We calculated the density of states near the Fermi level and mean nearest-neighbour distance of 11 crystals that contain strontium with PBE in VASP 6.6.1. The table collects the results. Mean atomic masses are obtained from the formulas alone and are not results of the calculations.

\begin{tabular}{lrrrr}
\hline
crystal & structure & DOS within 0.2 eV of the Fermi level (states/eV per atom) & mean atomic mass (u) & mean nearest-neighbour distance (Å) \\
\hline
Sr2CuWO6 & Fm-3m & 0.40 & 51.9 & 2.13 \\
Sr2TiNbO6 & P4/mmm & 0.20 & 41.2 & 2.15 \\
SrAg2Hg & Cmcm & 0.41 & 126.0 & 2.99 \\
Sr2NiWS6 & Fm-3m & 0.44 & 61.0 & 2.54 \\
Sr2RuPbO6 & I4/m & 0.18 & 58.0 & 2.13 \\
SrZn2 & cubic Laves & 0.72 & 72.8 & 3.07 \\
Sr2TiMoO6 & P4/mmm & 0.26 & 41.5 & 2.13 \\
Sr2VO4 & I4/mmm & 0.33 & 41.5 & 2.11 \\
Sr3Ca & Cu3Au type & 1.25 & 75.7 & 4.17 \\
SrCaDySbO6 & F-43m & 0.66 & 50.8 & 2.20 \\
SrMg3 & P6\_3/mmc & 0.73 & 40.1 & 3.30 \\
\hline
\end{tabular}

The density of states near the Fermi level is highest for Sr3Ca (1.25 states/eV per atom) and lowest for Sr2RuPbO6 (0.18 states/eV per atom). As a tendency, a higher density of states near the Fermi level is found together with a larger mean nearest-neighbour distance. Against this tendency, Sr2TiNbO6 has a larger mean nearest-neighbour distance than Sr2CuWO6 (2.15 Å and 2.13 Å) and still a lower density of states near the Fermi level (0.20 states/eV per atom and 0.40 states/eV per atom). SrAg2Hg is a further exception: its mean nearest-neighbour distance is larger than that of SrCaDySbO6 (2.99 Å vs. 2.20 Å), yet its density of states near the Fermi level is lower than that of SrCaDySbO6 (0.41 states/eV per atom vs. 0.66 states/eV per atom).